Gap between filled and empty levels and maximum atomic spin moment of point defects in crystals that contain selenium

Calculations with LAK, run in VASP 6.6.1, provide the gap between filled and empty levels and maximum atomic spin moment of the 14 point defects in crystals that contain selenium in the table below. A relaxation with r2SCAN precedes these calculations and supplies the structures.

```
crystal,crystal structure,defect,gap between filled and empty levels (eV),max. spin moment of an atom (μB)
MnGa2Se4,I-4,25% Ge,0.000,4.337
MnSe2O6,P2_1/c,25% Sb,1.170,2.865
W2MoSe2S4,–,"25% Fe, sheet",0.035,2.672
RuSe2,Pa-3,"Ru-on-Se antisite, cell of 24 atoms",0.569,1.435
VAg3Se3S,R3m,"Cl-doped, cell of 32 atoms",0.000,1.314
W2Mo2Se3S5,–,"16.7% I, sheet",0.701,0.803
Cd2TeSe,Pmn2_1,12.5% Bi,0.394,0.441
Sn2SeO3,R-3m,"P-doped, cell of 24 atoms",0.790,0.352
Mg4Te3Se,P-4m2,"P-doped, cell of 32 atoms",0.820,0.323
Mg2SeS,R3m,"Sb-doped, cell of 28 atoms",1.314,0.289
NaScSe2O6,Pnma,"Hf-doped, cell of 40 atoms",0.755,0.281
Mg3Te2Se,I-4m2,"Mg vacancy (next to 4 Te), cell of 29 atoms",0.583,0.241
Ag3SeNO3,R3c,"Br-doped, cell of 32 atoms",0.000,0.204
NaInSe2,R-3m,"Hg-doped, cell of 28 atoms",0.000,0.093
```

Of all entries, MnGa2Se4 with 25% Ge has the largest maximum atomic spin moment, at 4.337 μB, and Hg-doped NaInSe2 the smallest maximum atomic spin moment, at 0.093 μB. We find no clear pattern between the gap between filled and empty levels and the maximum atomic spin moment in these crystals.